In the table that follows, each of 13 films with (100) faces that contain silicon is listed with its work function, surface energy and density of states near the Fermi level, as calculated in GPAW with PBE.

```
crystal         crystal structure    film  work function (eV)  surface energy (J/m²)  DOS within 0.2 eV of the Fermi level (states/eV per atom)
Co2NiSi6(100)                Immm   7.6 Å               4.989                  1.581                                                       0.54
WMoSi4(100)                P4/nmm   8.1 Å               4.886                  2.628                                                       0.57
CaCu2Si2(100)              I4/mmm   6.1 Å               4.082                  1.187                                                       0.35
PdPtSi2(100)               Pmn2_1   7.1 Å               4.722                  1.382                                                       0.38
ZrPtSi2(100)               Pmn2_1   8.2 Å               4.120                  1.131                                                       0.37
TiVSi3Ge(100)                  C2   6.3 Å               4.278                  1.774                                                       0.71
TiSi(100)                    Pnma  13.1 Å               2.944                  2.319                                                       0.56
SiSn(100)                   I-4m2   8.0 Å               4.250                  0.584                                                       0.44
NbMoSi4(100)                 Cmmm   6.9 Å               4.055                  2.030                                                       0.80
HfCoNiSi2(100)              I-4m2   5.6 Å               4.580                  2.331                                                       1.00
HfTiSi2(100)               Pmn2_1   5.6 Å               3.936                  1.843                                                       0.52
Ni2SiGe(100)                 P2_1   4.7 Å               4.547                  0.662                                                       0.41
WSiGe(100)                   I4mm   4.9 Å               4.780                  2.071                                                       0.48
```

The work function ranges from 2.944 eV for TiSi(100) up to 4.989 eV for Co2NiSi6(100). The work function does not follow the surface energy in any obvious way here. For the 3 crystals that contain titanium, the work function averages 3.719 eV, whereas the remaining crystals have a mean of 4.501 eV. Although the surface energy of TiSi(100) (2.319 J/m²) is close to that of HfCoNiSi2(100) (2.331 J/m²), the two crystals differ clearly in work function, with 2.944 eV and 4.580 eV.